**Crystals of space group P3m1: elastic constant C12, volume per atom and elastic constant C33**

The table lists the elastic constant C12, volume per atom and elastic constant C33 of 6 crystals of space group P3m1, calculated with MACE-MPA-0 in MACE.

<table>
<tr><th>crystal</th><th>C12 (GPa)</th><th>volume per atom (Å³)</th><th>C33 (GPa)</th></tr>
<tr><td>NbCdSb2</td><td>47.0</td><td>28.8</td><td>85.6</td></tr>
<tr><td>Pb4Te2SeS</td><td>36.1</td><td>40.2</td><td>40.9</td></tr>
<tr><td>TaVCN</td><td>184.9</td><td>10.2</td><td>542.5</td></tr>
<tr><td>GaInP2</td><td>52.0</td><td>23.9</td><td>129.1</td></tr>
<tr><td>FeNi2Ir3Si3</td><td>193.1</td><td>14.0</td><td>250.5</td></tr>
<tr><td>MgCd3Se4</td><td>34.1</td><td>29.5</td><td>69.3</td></tr>
</table>

Pb4Te2SeS has the largest volume per atom in the table (40.2 Å³), TaVCN the smallest volume per atom (10.2 Å³). Sorted by volume per atom, the crystals stand in exactly the reverse order of that by elastic constant C33.